Calculated mean nearest-neighbour distance and surface energy of films with (11-20) faces that contain carbon

In this example, 14 films with (11-20) faces that contain carbon are compared. Their mean nearest-neighbour distance and surface energy were calculated with MACE-MPA-0, using MACE.

```
crystal           crystal structure   film  mean nearest-neighbour distance (Å)  surface energy (J/m²)
VSi3C4(11-20)                  P3m1  7.8 Å                               1.8525                   2.32
NbSi2C3(11-20)                 P3m1  6.3 Å                               1.8778                   2.00
AlInCO(11-20)                  P3m1  8.7 Å                               1.9221                   0.03
TiCrCN(11-20)                   R3m  4.4 Å                               1.9472                   2.46
Si2GeSnC2(11-20)               P3m1  5.3 Å                               1.9586                   0.93
NbWC(11-20)                    P3m1  6.2 Å                               2.0832                   2.76
TiTaWC3(11-20)                 P3m1  7.7 Å                               2.1039                   2.68
HfTiC2(11-20)                  R-3m  9.6 Å                               2.1149                   3.21
Hf2Ti2C3N(11-20)               R-3m  4.7 Å                               2.1275                   3.08
TaNbC2(11-20)                 P-6m2  6.2 Å                               2.1404                   2.70
Cs2PtC2(11-20)                P-3m1  8.6 Å                               2.1787                   0.30
ZrHfCN(11-20)                   R3m  4.9 Å                               2.2029                   3.00
Nb2PC(11-20)               P6_3/mmc  4.9 Å                               2.2451                   2.16
GePb3C2(11-20)                 P3m1  7.8 Å                               2.3074                   0.44
```

A clear link between mean nearest-neighbour distance and surface energy is not apparent in this set of crystals. The smallest mean nearest-neighbour distance in this set, 1.8525 Å, belongs to VSi3C4(11-20), and the largest mean nearest-neighbour distance, 2.3074 Å, belongs to GePb3C2(11-20).